Crystals that contain magnesium: maximum zone-centre phonon frequency without LO shift and mean nearest-neighbour distance

Listed below are 16 crystals that contain magnesium together with their maximum zone-centre phonon frequency without LO shift and mean nearest-neighbour distance, as calculated in MACE at the MACE-MPA-0 level. We include the mean atomic mass for comparison, but it is derived from the formula rather than from the calculations.

```
crystal,mean atomic mass (u),"max. phonon at Γ, no LO shift (cm⁻¹)",mean nearest-neighbour distance (Å)
Mg2CdSe2S (Imm2),58.5,314.36,2.531
MgCu4O5 (I-4),35.8,451.07,1.965
Mg6ZnCdO8 (C2/m),28.2,576.94,2.132
MgHfO3 (Pnma),50.2,746.52,2.068
Mg3Zn3P4 (P-43m),39.3,307.77,2.513
Mg6CdTe5Se2 (R3m),75.3,283.46,2.729
Y2Mg3Sb4 (P-43m),82.0,231.80,2.965
MgZnW2O8 (P2),48.8,849.24,1.917
MgCoO2 (Pmn2_1),28.8,516.47,1.973
MgCd2Sn3O6 (P3m1),58.4,446.67,2.201
Mg4PbAs2P2 (P4/mmm),57.4,409.82,2.617
Mg2Ni (I4/mcm),35.8,265.44,2.654
MgHgSe2 (R3m),95.7,261.59,2.633
Mg6TeSe4S (P3m1),51.8,350.94,2.588
MgSe (rock salt),51.6,173.32,2.750
MgTiCo6C2 (P4/mmm),45.0,614.03,2.022
```

There is a tendency, rather than a strict rule, for a larger mean nearest-neighbour distance to accompany a lower maximum zone-centre phonon frequency without LO shift. One case running against this is MgHfO3, whose mean nearest-neighbour distance (2.068 Å) exceeds that of MgCu4O5 (1.965 Å) while its maximum zone-centre phonon frequency without LO shift (746.52 cm⁻¹) is higher than that of MgCu4O5 (451.07 cm⁻¹). Averaged over the 6 crystals that contain oxygen, the maximum zone-centre phonon frequency without LO shift is 597.82 cm⁻¹. For the remaining crystals it is 321.25 cm⁻¹.